**Table of maximum atomic spin moment, density of states near the Fermi level and degree of spin polarisation near the Fermi level for crystals that contain manganese**

This table gives maximum atomic spin moment, density of states near the Fermi level and degree of spin polarisation near the Fermi level for 6 crystals that contain manganese. None of these values are measured. They come from PBEsol calculations carried out in PySCF. We took the structures as relaxed with r2SCAN and did not relax them again.

```
crystal            max. spin moment of an atom (μB)  DOS within 0.2 eV of the Fermi level (states/eV per atom)  degree of spin polarisation (%)
MnGa2 (P4/mmm)                                 2.03                                                        0.5                                4
MnAl2 (P4/mmm)                                 1.85                                                        0.5                               17
MnIn2 (P4/mmm)                                 3.47                                                        0.7                               22
MnAlFe2 (Heusler)                              2.11                                                        1.5                               28
MnAlNi2 (Heusler)                              3.60                                                        0.7                               35
MnAlRu2 (Heusler)                              2.71                                                        0.3                               52
```

Looking at the maximum atomic spin moment column, the largest value is 3.60 μB for MnAlNi2 and the smallest is 1.85 μB for MnAl2. The degree of spin polarisation near the Fermi level and the maximum atomic spin moment tend to go together in this table: a higher degree of spin polarisation near the Fermi level usually comes with a larger maximum atomic spin moment. The trend does not hold for MnAl2 and MnGa2. The degree of spin polarisation near the Fermi level is 17 % for MnAl2 and 4 % for MnGa2, while the maximum atomic spin moment is 1.85 μB and 2.03 μB respectively, so the maximum atomic spin moment of MnAl2 is smaller.